The density of states near the Fermi level and work function of films with (110) faces

We calculate the density of states near the Fermi level and work function of 15 films with (110) faces with r2SCAN in VASP, and the following table reports the results. Before these calculations, we relax the crystal structures with PBEsol.

```
crystal            crystal structure                    film  DOS within 0.2 eV of the Fermi level (states/eV per atom)  work function (eV)
Ti2CN(110)                    P4/mmm                   8.5 Å                                                       0.25               3.429
Zr2CO(110)                    P4/mmm                   9.2 Å                                                       0.39               2.586
MnPd(110)                  CsCl type                  17.4 Å                                                       0.43               4.471
La5Al3Ga2Ge5(110)                  –  8 Å, Ga at the surface                                                       0.44               3.550
Li2CdAg(110)                       –  9 Å, Ag at the surface                                                       0.51               3.785
NiGe(110)                       Pnma                   7.2 Å                                                       0.52               4.549
ZnGaNi2(110)                  P4/mmm                  10.1 Å                                                       0.55               4.823
La2Au3Pd(110)                      –  8 Å, Pd at the surface                                                       0.58               3.350
CuPtO2(110)                     Pmna                   6.6 Å                                                       0.69               5.083
FeCoSi4(110)                       –  8 Å, Co at the surface                                                       0.73               4.887
AlCo(110)                  CsCl type                   6.0 Å                                                       0.73               4.866
Fe2CoNi(110)                    Pmmm                   4.0 Å                                                       0.74               4.891
NiS(110)                   rock salt                  13.2 Å                                                       0.74               4.995
TiCuRuW(110)                    P4mm                   6.6 Å                                                       0.94               4.769
V(110)                           bcc                   4.2 Å                                                       1.61               4.770
```

The work function and the density of states near the Fermi level largely move together: where the work function is larger, the density of states near the Fermi level is usually higher too. CuPtO2(110) and V(110) depart from the trend. With a work function of 5.083 eV, CuPtO2(110) exceeds V(110) (4.770 eV), yet the density of states near the Fermi level of CuPtO2(110), 0.69 states/eV per atom, is lower than that of V(110), 1.61 states/eV per atom. Averaged over the 3 crystals that contain cobalt, the work function is 4.881 eV. For the rest of the table it is 4.180 eV.